Results for crystals that contain vanadium: maximum atomic spin moment and degree of spin polarisation near the Fermi level

This memo collects calculated maximum atomic spin moment and degree of spin polarisation near the Fermi level for 9 crystals that contain vanadium. The calculations were run with vdW-DF-cx in SIESTA. The calculations were performed on crystal structures previously relaxed with PBE. The mean atomic mass column follows from the chemical formula and does not depend on the calculations.

| crystal | structure | max. spin moment of an atom (μB) | mean atomic mass (u) | degree of spin polarisation (%) |
|---|---|---|---|---|
| V3Mn3Ga2N2 | P-4m2 | 2.1 | 48.5 | 3 |
| La2VFeO6 | P4/mmm | 2.8 | 48.1 | 9 |
| V6GaSi | Pm-3 | 0.2 | 50.4 | 11 |
| HfVAsP | Imm2 | 0.4 | 83.8 | 14 |
| La2VMnO6 | P4/mmm | 3.0 | 48.0 | 24 |
| La2VCrO6 | P4/mmm | 2.5 | 47.7 | 41 |
| La2VRuO6 | P4/mmm | 1.1 | 52.6 | 59 |
| BaVS3 | P6_3/mmc | 0.8 | 56.9 | 82 |
| VO2 | P4_2/mnm | 1.0 | 27.6 | 93 |

The highest degree of spin polarisation near the Fermi level in the table belongs to VO2 (93 %), and the lowest belongs to V3Mn3Ga2N2 (3 %). In this table, the maximum atomic spin moment and the degree of spin polarisation near the Fermi level show no clear relation to each other.